Formation energy and minimum optical phonon frequency of crystals that contain carbon

For 16 crystals that contain carbon, the formation energy and minimum optical phonon frequency were calculated with the unnamed plane-wave code at the r2SCAN level and are given in the table.

| crystal | structure | formation energy (eV/atom) | min. optical phonon at Γ (cm⁻¹) |
|---|---|---|---|
| MoC2 | P6_222 | 1.24 | −487.1 |
| ScGa3C3 | P-6m2 | 0.54 | 63.4 |
| LiNiBC | P4/nmm | 0.47 | −67.4 |
| Ga2CS | P6_3/mmc | 0.23 | −33.7 |
| Al2W4CN | P-3m1 | 0.00 | 29.6 |
| TaWC2 | P-3m1 | −0.13 | 129.8 |
| HfSi7C8 | Pm | −0.25 | 97.8 |
| TiAl2W3C2 | P3m1 | −0.27 | 65.5 |
| TiC | WC type | −0.32 | 28.8 |
| TaVWC2 | R3m | −0.45 | 96.5 |
| Zr2Mo2CN | I-4m2 | −0.53 | 114.7 |
| KTi2PC | P4mm | −0.59 | 85.2 |
| TaNb2C3 | Immm | −0.71 | 126.0 |
| ZrVC2 | R-3m | −0.72 | 170.3 |
| Ta3NbC4 | Cmmm | −0.73 | 73.7 |
| TiTaNb2C4 | P4/mmm | −0.83 | 177.8 |

The minimum optical phonon frequency ranges from −487.1 cm⁻¹ for MoC2 to 177.8 cm⁻¹ for TiTaNb2C4. A higher formation energy usually goes together with a lower minimum optical phonon frequency in this table. TaWC2 has a higher formation energy than Ta3NbC4 (−0.13 eV/atom against −0.73 eV/atom), but its minimum optical phonon frequency is higher (129.8 cm⁻¹ against 73.7 cm⁻¹). A negative number in the column of phonon frequencies stands for an imaginary frequency. Such a frequency means that this form of the structure is not stable. Not all of these crystals are necessarily possible to make, and this is not shown by calculations of this kind. Some exist only on paper.